**Crystals that contain vanadium, calculated mean nearest-neighbour distance, formation energy and net spin moment per atom**

Below are the mean nearest-neighbour distance, formation energy and net spin moment per atom of 13 crystals that contain vanadium, as calculated using r2SCAN+D3(BJ) in VASP 6.6.1.

| crystal | structure | mean nearest-neighbour distance (Å) | formation energy (eV/atom) | net moment per atom (μB) |
|---|---|---|---|---|
| Ti2VTe2S4 | C2/m | 2.4344 | −1.18 | 0.233 |
| VSnSe4 | P2/m | 2.5625 | −0.56 | 0.183 |
| VF4 | P2_1/c | 1.8128 | −3.08 | 0.200 |
| VPt2Te3Se3 | P3m1 | 2.5938 | −0.49 | 0.178 |
| VSnSe2S2 | Pm | 2.4617 | −0.65 | 0.169 |
| V2WSe4S2 | P3m1 | 2.4560 | −0.86 | 0.221 |
| V3SnSe8 | P-3m1 | 2.5348 | −0.66 | 0.268 |
| HfTiVTe2S4 | Cm | 2.4790 | −1.23 | 0.224 |
| VTe2 | CdI2 type | 2.7089 | −0.42 | 0.433 |
| VSn3Se8 | P-3m1 | 2.6174 | −0.48 | 0.119 |
| VSe2 | R3m | 2.4895 | −0.83 | 0.346 |
| VReTe2S2 | P-6m2 | 2.5366 | −0.34 | 0.189 |
| VClO | Pmmn | 2.0967 | −2.22 | 0.667 |

For mean nearest-neighbour distance, the extremes are VTe2 at 2.7089 Å and VF4 at 1.8128 Å, the former being the largest and the latter the smallest in the table. The data suggest that the mean nearest-neighbour distance is generally larger for crystals with a higher formation energy. VSnSe2S2 and VSe2 are an exception: the formation energy of VSnSe2S2 is higher (−0.65 eV/atom against −0.83 eV/atom), but its mean nearest-neighbour distance of 2.4617 Å is smaller than that of VSe2 (2.4895 Å). V2WSe4S2 and HfTiVTe2S4 should be flagged as well. In spite of the higher formation energy of V2WSe4S2 (−0.86 eV/atom, compared with −1.23 eV/atom for HfTiVTe2S4), the mean nearest-neighbour distance of V2WSe4S2 is smaller, at 2.4560 Å against 2.4790 Å.